Crystals of space group I-4m2 that contain selenium compared by lattice parameter a, formation energy and minimum direct gap

Below are the lattice parameter a, formation energy and minimum direct gap of 6 crystals of space group I-4m2 that contain selenium. They come from revPBE+D3(BJ) calculations in CP2K.

```json
[
  {"crystal": "Zn2HgTe2Se", "a (Å)": 4.300, "formation energy (eV/atom)": -0.37, "minimum direct gap (eV)": 0.3},
  {"crystal": "Zn5TeSe4", "a (Å)": 4.059, "formation energy (eV/atom)": -0.58, "minimum direct gap (eV)": 1.2},
  {"crystal": "Cd2HgSe2S", "a (Å)": 4.278, "formation energy (eV/atom)": -0.46, "minimum direct gap (eV)": 0.2},
  {"crystal": "Mg5TeSe4", "a (Å)": 4.266, "formation energy (eV/atom)": -1.07, "minimum direct gap (eV)": 2.2},
  {"crystal": "Cd2PbSe2S", "a (Å)": 4.388, "formation energy (eV/atom)": -0.47, "minimum direct gap (eV)": 1.1},
  {"crystal": "Cd5TeSe4", "a (Å)": 4.388, "formation energy (eV/atom)": -0.46, "minimum direct gap (eV)": 0.6}
]
```

Crystals with a higher formation energy tend to have a smaller minimum direct gap. An exception is Zn2HgTe2Se. Its formation energy of −0.37 eV/atom is higher than the −0.46 eV/atom of Cd2HgSe2S. Its minimum direct gap of 0.3 eV is larger than the 0.2 eV of Cd2HgSe2S. The mean formation energy is −0.46 eV/atom among the 3 crystals that contain cadmium and −0.67 eV/atom among the remaining ones. The formation energy ranges from −1.07 eV/atom for Mg5TeSe4 to −0.37 eV/atom for Zn2HgTe2Se.